The following table holds the electron affinity, band gap and ionisation energy of 6 films with (001) faces. All values come from calculations with PBE+D4 in CP2K. We take the crystal structures as relaxed with PBEsol and do not relax them again.

```
crystal      crystal structure    film  electron affinity (eV)  band gap (eV)  ionisation energy (eV)
KF(001)              rock salt  16.0 Å                   0.647          5.357                     6.0
SrO(001)             rock salt  12.8 Å                   0.864          2.674                     3.5
CsCNO(001)                Pnma  11.2 Å                   1.112          4.508                     5.6
Li2HIO(001)               Pnma   9.7 Å                   1.877          3.879                     5.8
AlN(001)             rock salt   4.0 Å                   1.907          3.172                     5.1
Na2S(001)                 Pnma  16.6 Å                   2.023          1.882                     3.9
```

The band gap spans from 1.882 eV for Na2S(001) to 5.357 eV for KF(001). In most cases a higher ionisation energy comes with a larger band gap. A case that does not fit is the comparison of Li2HIO(001) (ionisation energy 5.8 eV, band gap 3.879 eV) with CsCNO(001) (ionisation energy 5.6 eV, band gap 4.508 eV), where the higher ionisation energy is accompanied by a smaller band gap.